Fermi velocity and net spin moment per atom across crystals that contain platinum

The rows hold 6 crystals that contain platinum. Their Fermi velocity and net spin moment per atom are calculated values, obtained with WC in Quantum ESPRESSO 7.5. Before these calculations, each structure was relaxed with PBEsol. Mean atomic mass comes from the formula alone, not from the calculations.

| crystal | mean Fermi velocity (×10⁵ m/s) | mean atomic mass (u) | net moment per atom (μB) |
|---|---|---|---|
| Fe2CoPt (Cmmm) | 3.2 | 91.43 | 1.8 |
| FePt (P4/mmm) | 5.3 | 125.46 | 1.6 |
| Ni3Pt (R-3m) | 2.7 | 92.79 | 0.6 |
| NiPt (P4/mmm) | 3.3 | 126.89 | 0.5 |
| Ni2PdPt (C2/m) | 2.6 | 104.72 | 0.5 |
| TiPtSi (half-Heusler) | 1.9 | 90.34 | 0.1 |

Crystals with a higher mean atomic mass tend to have a higher Fermi velocity. Ni2PdPt and Fe2CoPt go against this. Ni2PdPt has the higher mean atomic mass (104.72 u against 91.43 u) but the lower Fermi velocity (2.6 ×10⁵ m/s against 3.2 ×10⁵ m/s). No crystal in the table exceeds FePt in Fermi velocity, at 5.3 ×10⁵ m/s. None falls below TiPtSi, at 1.9 ×10⁵ m/s. The mean atomic mass of FePt is 125.46 u, that of NiPt is 126.89 u, nearly the same. The Fermi velocity is 5.3 ×10⁵ m/s for FePt but 3.3 ×10⁵ m/s for NiPt.